### Formation energy, density and lattice parameter a of crystals of space group P4_12_12

Below are 8 crystals of space group P4_12_12. Their formation energy, density and lattice parameter a come from calculations with MACE-MPA-0 in MACE 0.3.16. The mean atomic mass follows from the formula alone. It is not a result of the calculations.

<table>
<tr><th>crystal</th><th>formation energy (eV/atom)</th><th>density (g/cm³)</th><th>mean atomic mass (u)</th><th>a (Å)</th></tr>
<tr><td>GeSe2</td><td>-0.22</td><td>4.49</td><td>76.9</td><td>6.279</td></tr>
<tr><td>LiGaO2</td><td>-2.15</td><td>3.85</td><td>27.2</td><td>5.387</td></tr>
<tr><td>GeO2</td><td>-1.79</td><td>3.60</td><td>34.9</td><td>5.132</td></tr>
<tr><td>CO2</td><td>-1.01</td><td>3.03</td><td>14.7</td><td>4.103</td></tr>
<tr><td>GeS2</td><td>-0.27</td><td>3.00</td><td>45.6</td><td>6.001</td></tr>
<tr><td>LiScO2</td><td>-2.97</td><td>2.62</td><td>21.0</td><td>5.686</td></tr>
<tr><td>LiAlO2</td><td>-2.87</td><td>2.50</td><td>16.5</td><td>5.248</td></tr>
<tr><td>SiO2</td><td>-2.98</td><td>2.14</td><td>20.0</td><td>5.104</td></tr>
</table>

In the table, the lattice parameter a ranges from 4.103 Å for CO2 to 6.279 Å for GeSe2. So GeSe2 has the largest lattice parameter a and CO2 the smallest lattice parameter a. Crystals with a larger lattice parameter a mostly have a higher mean atomic mass as well. This is a trend, not a strict rule. Compare LiScO2 with GeO2. The lattice parameter a is larger for LiScO2 (5.686 Å) than for GeO2 (5.132 Å). But the mean atomic mass of LiScO2 (21.0 u) is lower than that of GeO2 (34.9 u). In the series CO2 4.103 Å, SiO2 5.104 Å, GeO2 5.132 Å, one element moves down its group. The lattice parameter a goes up every time. The mean lattice parameter a is 5.804 Å for the 3 crystals that contain germanium. It is 5.106 Å for the other crystals.